For 13 point defects in crystals that contain tellurium, the gap between filled and empty levels, outward shift of the neighbours and defect formation energy listed here come from calculations with PBE, carried out in GPAW.

| crystal | crystal structure | defect | gap between filled and empty levels (eV) | mean outward shift of neighbours (Å) | defect formation energy (eV) |
|---|---|---|---|---|---|
| Y2Te2S | – | S-on-Te antisite, sheet, cell of 35 atoms | 0.8 | -0.052 | -1.3 |
| HfTeS | – | S-on-Te antisite, sheet, cell of 36 atoms | 0.3 | -0.039 | -1.1 |
| Ge4SnTe4S | Cm | Ge vacancy (next to 3 Te), cell of 29 atoms | 0.0 | 0.065 | 0.4 |
| MoTeS | – | Te-on-S antisite, sheet, cell of 36 atoms | 1.1 | 0.036 | 0.6 |
| Bi3SbTe6 | – | Te vacancy (site 5 of 6), sheet, cell of 19 atoms | 0.4 | -0.071 | 1.3 |
| BiSbTe2Se | – | Te vacancy (next to 3 Sb), sheet, cell of 34 atoms | 0.4 | -0.056 | 1.4 |
| Ga7Te10 | R32 | Te vacancy (site 5 of 5), cell of 33 atoms | 0.8 | -0.134 | 1.7 |
| GaGeTe | – | Ga vacancy, sheet, cell of 23 atoms | 0.0 | -0.086 | 1.8 |
| LiInTe2 | P3m1 | In vacancy, cell of 35 atoms | 0.0 | -0.385 | 1.8 |
| GeBi2Te4 | – | Ge-on-Te antisite (next to 6 Bi), sheet, cell of 28 atoms | 0.0 | -0.189 | 2.0 |
| SrLi3GaTe4 | P-43m | Ga-on-Te antisite, cell of 36 atoms | 0.0 | 0.531 | 2.2 |
| Ga2CdTe4 | I-4 | Cd vacancy, cell of 34 atoms | 0.0 | -0.308 | 2.3 |
| Ga2TeSe | – | Ga-on-Se antisite, sheet, cell of 36 atoms | 0.0 | 0.114 | 2.6 |

The S-on-Te antisite in Y2Te2S has the lowest defect formation energy in the table (-1.3 eV), and the Ga-on-Se antisite in Ga2TeSe the highest (2.6 eV). As a rule, crystals with a larger gap between filled and empty levels here have a lower defect formation energy, though the pattern is not without exceptions. Not every crystal follows suit. Although the Te vacancy in Ga7Te10 exceeds the Ge vacancy in Ge4SnTe4S in gap between filled and empty levels, with 0.8 eV against 0.0 eV, its defect formation energy of 1.7 eV is higher than that of the Ge vacancy in Ge4SnTe4S, which is 0.4 eV. Averaged over the 4 crystals that contain sulfur, the defect formation energy comes to -0.4 eV. The remaining crystals average 1.9 eV.

Each defect is neutral, and its energy is given for atoms traded with the pure elements.